# Calculated maximum gap near the Fermi level and defect formation energy for point defects in crystals that contain antimony

Calculations with PBEsol in GPAW were carried out for 12 point defects in crystals that contain antimony, and the resulting maximum gap near the Fermi level and defect formation energy are collected in the table.

| crystal | crystal structure | defect | max. gap near the Fermi level (eV) | defect formation energy (eV) |
|---|---|---|---|---|
| Sb4AsTe4Br | – | Te vacancy (site 1 of 4), sheet, cell of 19 atoms | 0.234 | 1.26 |
| NbCo2SbS2 | Pmn2_1 | S vacancy (next to 3 Co and 1 Nb), cell of 23 atoms | 0.259 | 2.77 |
| AlB2Sb2As | P3m1 | As interstitial, cell of 25 atoms | 0.268 | 3.16 |
| Al5SbAs2P2 | Imm2 | Sb-on-Al antisite (next to 4 As), cell of 30 atoms | 0.293 | 2.50 |
| ScPdSb | Imm2 | Sb-on-Sc antisite, +0.75% biaxial strain in the (110) plane, cell of 24 atoms | 0.293 | 2.92 |
| InSb3Te3Se3 | – | Te-on-Se antisite (site 2 of 3), sheet, cell of 20 atoms | 0.431 | 0.20 |
| Al2GaSb3 | P3m1 | Ga-on-Al antisite (site 2 of 2), cell of 24 atoms | 0.475 | 0.00 |
| BiSb3Te5Se | – | Bi-on-Te antisite (site 3 of 5), sheet, cell of 20 atoms | 0.531 | 1.25 |
| NaSbTe2 | R-3m | Te vacancy, cell of 27 atoms | 0.609 | 1.80 |
| Al4SbAs2P | Pmm2 | P-on-Sb antisite, cell of 32 atoms | 0.882 | −0.90 |
| BaSb2O6 | P-31m | O vacancy, cell of 26 atoms | 1.598 | 3.73 |
| Na3SbO3 | I-43m | Sb vacancy, cell of 27 atoms | 2.260 | 8.15 |

The smallest maximum gap near the Fermi level is obtained for the Te vacancy in Sb4AsTe4Br (0.234 eV) and the largest maximum gap near the Fermi level for the Sb vacancy in Na3SbO3 (2.260 eV). When maximum gap near the Fermi level is compared with defect formation energy, no clear pattern is found for these crystals. The defects are neutral, and their energies refer to atoms exchanged with the pure elements.